The table below lists the change in volume per atom and maximum gap near the Fermi level of 19 point defects in crystals that contain indium, all calculated with r2SCAN+D3(BJ) in the unnamed code.

```json
[
  {"crystal": "InSe", "crystal structure": "R3m", "defect": "25% Al", "change in volume (%)": -4.3, "max. gap near the Fermi level (eV)": 1.184},
  {"crystal": "InCuTe2", "crystal structure": "I-42d", "defect": "S-doped, cell of 32 atoms", "change in volume (%)": -2.1, "max. gap near the Fermi level (eV)": 0.424},
  {"crystal": "GaInAs2", "crystal structure": "P3m1", "defect": "Zn-doped, cell of 32 atoms", "change in volume (%)": -1.9, "max. gap near the Fermi level (eV)": 0.311},
  {"crystal": "Y3Al2GaIn2N8", "crystal structure": "Cm", "defect": "Zr-doped, cell of 32 atoms", "change in volume (%)": -1.7, "max. gap near the Fermi level (eV)": 1.444},
  {"crystal": "GaIn3AsP3", "crystal structure": "Cm", "defect": "Zn-doped, cell of 32 atoms", "change in volume (%)": -1.7, "max. gap near the Fermi level (eV)": 0.975},
  {"crystal": "In2CdO4", "crystal structure": "spinel", "defect": "Ga-doped, cell of 56 atoms", "change in volume (%)": -1.2, "max. gap near the Fermi level (eV)": 1.596},
  {"crystal": "Ga3InTe2Se2", "crystal structure": "P3m1", "defect": "Al-doped, cell of 32 atoms", "change in volume (%)": -0.9, "max. gap near the Fermi level (eV)": 0.914},
  {"crystal": "AlIn5As6", "crystal structure": "Cm", "defect": "P-doped, cell of 36 atoms", "change in volume (%)": -0.6, "max. gap near the Fermi level (eV)": 0.533},
  {"crystal": "GaInTeSe", "crystal structure": "R3m", "defect": "11.1% Si", "change in volume (%)": -0.4, "max. gap near the Fermi level (eV)": 0.792},
  {"crystal": "Sc7InN8", "crystal structure": "C2/m", "defect": "Hf-doped, cell of 48 atoms", "change in volume (%)": 0.1, "max. gap near the Fermi level (eV)": 0.731},
  {"crystal": "ScAlIn2O6", "crystal structure": "P-6m2", "defect": "N-doped, cell of 30 atoms", "change in volume (%)": 0.6, "max. gap near the Fermi level (eV)": 2.291},
  {"crystal": "ScAlGa2In2N6", "crystal structure": "Cm", "defect": "O-doped, cell of 36 atoms", "change in volume (%)": 0.6, "max. gap near the Fermi level (eV)": 1.562},
  {"crystal": "GaInO3", "crystal structure": "R3c", "defect": "12.5% Zn", "change in volume (%)": 0.7, "max. gap near the Fermi level (eV)": 2.275},
  {"crystal": "InSb", "crystal structure": "zinc blende", "defect": "Zr-doped, cell of 32 atoms", "change in volume (%)": 0.9, "max. gap near the Fermi level (eV)": 0.512},
  {"crystal": "Ga2In2TeSe3", "crystal structure": "R3m", "defect": "Bi-doped, cell of 32 atoms", "change in volume (%)": 1.4, "max. gap near the Fermi level (eV)": 0.266},
  {"crystal": "InCuO2", "crystal structure": "R-3m", "defect": "3.12% S", "change in volume (%)": 1.7, "max. gap near the Fermi level (eV)": 0.714},
  {"crystal": "AlGa2InO6", "crystal structure": "R3", "defect": "Sn-doped, cell of 40 atoms", "change in volume (%)": 2.9, "max. gap near the Fermi level (eV)": 3.020},
  {"crystal": "InSbTe2S", "crystal structure": "R3m", "defect": "Br-doped, cell of 35 atoms", "change in volume (%)": 3.0, "max. gap near the Fermi level (eV)": 0.824},
  {"crystal": "GaInN2", "crystal structure": "Cm", "defect": "P-doped, cell of 36 atoms", "change in volume (%)": 3.3, "max. gap near the Fermi level (eV)": 0.524}
]
```

Knowing the maximum gap near the Fermi level of a crystal here tells us little about its change in volume per atom. The maximum gap near the Fermi level is largest for Sn-doped AlGa2InO6, at 3.020 eV, and smallest for Bi-doped Ga2In2TeSe3, at 0.266 eV. Compare P-doped AlIn5As6 and P-doped GaInN2. The maximum gap near the Fermi level hardly differs (0.533 eV against 0.524 eV), while the change in volume per atom differs clearly (-0.6 % against 3.3 %).